## Crystals with the rock-salt structure: Debye temperature, mean nearest-neighbour distance, shear modulus and Poisson's ratio

The table lists Debye temperature, mean nearest-neighbour distance, shear modulus and Poisson's ratio for 8 crystals with the rock-salt structure. All values were calculated with rVV10 in VASP.

| crystal | elastic Debye temperature (K) | mean nearest-neighbour distance (Å) | shear modulus (GPa) | Poisson's ratio |
|---|---|---|---|---|
| VC | 937 | 2.0932 | 201.9 | 0.2212 |
| TiC | 910 | 2.1793 | 174.3 | 0.2140 |
| TaC | 561 | 2.2557 | 205.3 | 0.2297 |
| HfC | 533 | 2.3393 | 177.7 | 0.1972 |
| ZrC | 687 | 2.3708 | 157.6 | 0.2068 |
| ThN | 349 | 2.6124 | 86.7 | 0.2850 |
| LaN | 397 | 2.6712 | 68.3 | 0.2642 |
| GeSe | 320 | 2.8720 | 41.5 | 0.2036 |

Sort the rows by Debye temperature, and the mean nearest-neighbour distance mostly falls. One exception is ZrC. Its Debye temperature is higher than that of TaC, 687 K against 561 K. Yet its mean nearest-neighbour distance is larger, 2.3708 Å against 2.2557 Å. Split the table. The 5 crystals that contain carbon average 726 K in Debye temperature, the remaining ones 355 K. The highest Debye temperature belongs to VC (937 K), and the lowest Debye temperature to GeSe (320 K).